Below are 9 crystals with the fcc structure with their volume per atom and density. The values come from calculations with SevenNet-0, run in SevenNet.

| crystal | volume per atom (Å³) | density (g/cm³) |
|---|---|---|
| Sb | 27.554 | 7.34 |
| La | 37.086 | 6.22 |
| Ta | 18.788 | 15.99 |
| Ru | 13.944 | 12.04 |
| Li | 20.152 | 0.57 |
| W | 16.533 | 18.46 |
| Cd | 22.658 | 8.24 |
| Bi | 31.603 | 10.98 |
| Ca | 42.165 | 1.58 |

Crystals with a larger volume per atom mostly have a lower density. Bi and Li go against this. The volume per atom of Bi is larger, 31.603 Å³ against 20.152 Å³. Yet its density is higher, 10.98 g/cm³ against 0.57 g/cm³. Bi is denser than Li, although its volume per atom is larger. The reason is the mass of its atoms. On average they weigh 208.98 u, against 6.94 u for Li. Density is mean atomic mass over volume per atom. Ca has the largest volume per atom in the table, 42.165 Å³. Ru has the smallest volume per atom, 13.944 Å³.